# Results for crystals of space group P-6: formation energy, maximum atomic spin moment and volume per atom

For 20 crystals of space group P-6, the table reports the formation energy, maximum atomic spin moment and volume per atom as calculated with PBE+U in VASP. The formula gives the mean atomic mass directly. It is not an outcome of the calculations.

```
crystal	mean atomic mass (u)	formation energy (eV/atom)	max. spin moment of an atom (μB)	volume per atom (Å³)
SrCa2Fe6O12	33.1	-2.16	4.26	11.3
Sr2CaCr6O12	34.3	-2.54	2.99	11.4
BaSr2Ni6O12	40.8	-1.53	1.57	11.4
BaCa2V6O12	34.1	-2.76	1.87	11.6
BaSr2Cr6O12	38.9	-2.54	2.99	11.8
Gd2Co12P7	59.0	-0.79	6.88	12.1
Eu2Co12P7	58.5	-0.66	6.62	12.3
Gd2Ni12P7	58.8	-0.76	6.90	12.5
Eu2Ni12SiP6	58.2	-0.67	6.64	12.8
Eu2Mn12P7	56.2	-0.57	6.63	13.2
Gd2Ni12As4P3	67.2	-0.62	6.91	13.4
Eu2Ni12As4P3	66.7	-0.54	6.67	13.7
Gd2Mn12As3P4	63.0	-0.54	6.96	13.8
Gd2Ni12As7	73.5	-0.52	6.91	13.9
Eu2Os12As7	148.1	0.13	6.66	16.4
Eu7Cl2F12	64.9	-3.96	6.74	16.9
Gd2Fe3Cu9Sb7	90.8	-0.06	6.96	18.1
EuPb6Br2F12	84.9	-2.69	6.73	18.5
Gd5Zn3Au9Si4	136.5	-0.61	6.92	19.6
Eu2Ag12As7	101.1	-0.15	6.72	20.6
```

Eu2Os12As7 and Eu2Ag12As7 have nearly the same maximum atomic spin moment (6.66 μB and 6.72 μB) but clearly different mean atomic masses (148.1 u and 101.1 u). The table shows a tendency for the mean atomic mass to be higher when the maximum atomic spin moment is larger.

One exception involves Gd2Mn12As3P4 and Eu2Os12As7. The maximum atomic spin moment of Gd2Mn12As3P4 (6.96 μB) exceeds that of Eu2Os12As7 (6.66 μB), while its mean atomic mass (63.0 u) is lower than that of Eu2Os12As7 (148.1 u). Among the crystals that contain barium, 3 in number, the maximum atomic spin moment averages 2.14 μB. Among the rest it averages 6.42 μB.